Calculated maximum zone-centre phonon frequency without LO shift and elastic constant C11 for crystals that contain hafnium

The table lists maximum zone-centre phonon frequency without LO shift and elastic constant C11 for 12 crystals that contain hafnium, all calculated with PET-OMat-S in UPET.

| crystal | structure | max. phonon at Γ, no LO shift (cm⁻¹) | C11 (GPa) |
|---|---|---|---|
| HfTiAg3 | P4mm | 236 | 130.63 |
| Hf3Ga2 | P4/mbm | 244 | 218.56 |
| HfFeCo3Ni3 | P4mm | 264 | 243.07 |
| HfSiGe2 | P-4m2 | 336 | 74.06 |
| CaHfNi10 | P6/mmm | 372 | 251.19 |
| HfTiSi | R3m | 398 | 105.93 |
| Hf2NbMoN4 | P3m1 | 482 | 406.74 |
| HfTiMoN3 | P3m1 | 522 | 323.89 |
| HfTiN2 | R3m | 522 | 308.57 |
| HfTaCrN3 | P3m1 | 541 | 440.48 |
| Hf3CN | R-3 | 597 | 340.28 |
| Zr3Hf2NbN6 | P3m1 | 633 | 457.83 |

There is a general tendency for a higher maximum zone-centre phonon frequency without LO shift to come with a higher elastic constant C11. An exception is HfTiSi against HfFeCo3Ni3. Its maximum zone-centre phonon frequency without LO shift is higher (398 cm⁻¹ against 264 cm⁻¹), yet its elastic constant C11 is lower (105.93 GPa against 243.07 GPa). Mean maximum zone-centre phonon frequency without LO shift: 550 cm⁻¹ for the 6 crystals that contain nitrogen, 308 cm⁻¹ for all others. Looking down the maximum zone-centre phonon frequency without LO shift column, the values run from 236 cm⁻¹ for HfTiAg3 to 633 cm⁻¹ for Zr3Hf2NbN6.